So far, 7 crystals that contain sulfur have been calculated with r2SCAN+rVV10 in VASP, and their volume per atom and minimum direct gap are listed in the table.

```
crystal        structure  volume per atom (Å³)  minimum direct gap (eV)
Rb2S        antifluorite                38.297                     2.68
MgCdSeS             P3m1                25.425                     1.93
WMo3S8             P-6m2                18.060                     1.62
ZnCdSeS             Pmm2                23.673                     1.43
PtSnSe2S2           P2/m                22.694                     1.36
GeSn2Se3S3            Cm                23.567                     0.88
Bi2Se2S             R-3m                28.037                     0.57
```

Here, volume per atom seems unrelated to minimum direct gap.